## Crystals that contain selenium compared by density and mean nearest-neighbour distance

Values for density and mean nearest-neighbour distance of 13 crystals that contain selenium come from PET-OMAD-S calculations run in UPET 0.3.1. The mean atomic mass needs no calculation, just the formula.

```
crystal,mean atomic mass (u),density (g/cm³),mean nearest-neighbour distance (Å)
MgSe (P4_2/mnm),51.64,3.14,2.55
MgTiSe3 (R-3),61.82,4.74,2.56
Cd8TeSe3S4 (Pm),87.00,5.34,2.56
Cd3Se2S (R3),87.87,5.41,2.57
Cd4As2Se (P-6m2),96.92,5.58,2.57
MgPbSeS (P3m1),85.63,4.71,2.58
NbSe (WC type),85.94,8.30,2.62
Cd3HgSe4 (P3m1),106.71,6.26,2.64
TaPbSe2 (P-6m2),136.52,9.56,2.69
HgSnSe2 (P-4m2),119.31,6.02,2.73
SnPbSe2 (P4/mmm),120.96,7.32,3.01
Pb4TeSe2S (C2/m),143.30,8.23,3.03
Ba2SeS (P4/mmm),96.42,4.76,3.23
```

At 9.56 g/cm³, the density of TaPbSe2 is the highest here. The density of MgSe, 3.14 g/cm³, is the lowest. Where the mean atomic mass is higher, the density is mostly higher as well. Compare Cd4As2Se and NbSe: the mean atomic mass of Cd4As2Se is higher (96.92 u against 85.94 u), while its density is lower (5.58 g/cm³ against 8.30 g/cm³). The reason Cd4As2Se comes out less dense than NbSe, despite heavier atoms, is its volume per atom of 28.840 Å³ against 17.186 Å³. Since density is mass per atom divided by volume per atom, the extra room outweighs the extra mass. Split the table: the 3 crystals that contain magnesium average 4.20 g/cm³ in density, the others 6.68 g/cm³. With almost equal mean atomic mass (85.63 u and 85.94 u), MgPbSeS and NbSe still differ clearly in density (4.71 g/cm³ and 8.30 g/cm³).